## Computed maximum shift of a host atom, outward shift of the neighbours and defect formation energy in point defects in crystals that contain aluminium

The table below lists the maximum shift of a host atom, outward shift of the neighbours and defect formation energy of 7 point defects in crystals that contain aluminium, which I calculated with PBEsol in VASP.

| crystal | crystal structure | defect | max. shift of a host atom (Å) | mean outward shift of neighbours (Å) | defect formation energy (eV) |
|---|---|---|---|---|---|
| Al6PN5 | P3m1 | Al vacancy (site 1 of 6), cell of 35 atoms | 0.55 | 0.390 | 5.9 |
| ScAlN2 | Cm | N vacancy (site 1 of 6), cell of 35 atoms | 0.08 | 0.070 | 3.9 |
| Mg2AlIn3O8 | R-3m | In-on-Mg antisite, cell of 28 atoms | 0.08 | 0.073 | 3.5 |
| MgAl2C2 | P-3m1 | Mg-on-Al antisite, cell of 30 atoms | 0.11 | 0.102 | 2.1 |
| YSc3AlN5 | Cm | Y-on-Sc antisite (site 1 of 3), cell of 30 atoms | 0.10 | 0.069 | 1.0 |
| AlGaPN | Pmm2 | P-on-N antisite, cell of 32 atoms | 0.39 | 0.328 | 0.5 |
| Al5GaN6 | P3m1 | Al-on-Ga antisite, cell of 48 atoms | 0.05 | −0.044 | −1.8 |

There was a general tendency for a larger outward shift of the neighbours to go with a larger maximum shift of a host atom. One exception was the In-on-Mg antisite in Mg2AlIn3O8: its outward shift of the neighbours was larger than that of the Y-on-Sc antisite in YSc3AlN5 (0.073 Å against 0.069 Å), yet its maximum shift of a host atom was smaller (0.08 Å against 0.10 Å). The Al vacancy in Al6PN5 had the largest maximum shift of a host atom in the table (0.55 Å), and the Al-on-Ga antisite in Al5GaN6 had the smallest maximum shift of a host atom (0.05 Å). These were neutral defects, and the energies assumed atoms exchanged with the pure elements.